Calculated values (PBEsol, VASP) of the effective electron mass and electronic permittivity are tabulated for 12 crystals of space group R3m.

```
crystal    electron mass (mₑ)  electronic relative permittivity
ZnPbTeSe                0.419                               9.2
AlB4P4N                 0.387                               8.6
B2CS                    0.347                               8.3
VCu3SeS3                1.597                               7.8
SnSiO3                  0.321                               6.9
ZrTiSn2O6               1.302                               6.9
Be4CdS5                 0.585                               5.7
KNbO3                   0.651                               5.6
ZrGe2SnO6               0.734                               5.0
Na2Li2SeO               0.307                               4.0
YAlO3                   0.406                               3.9
NaBrO3                  0.600                               3.1
```

No tendency linking the electronic permittivity to the effective electron mass can be made out from these values. The effective electron mass of VCu3SeS3, 1.597 mₑ, is the largest effective electron mass in the table. At the other end stands Na2Li2SeO with 0.307 mₑ.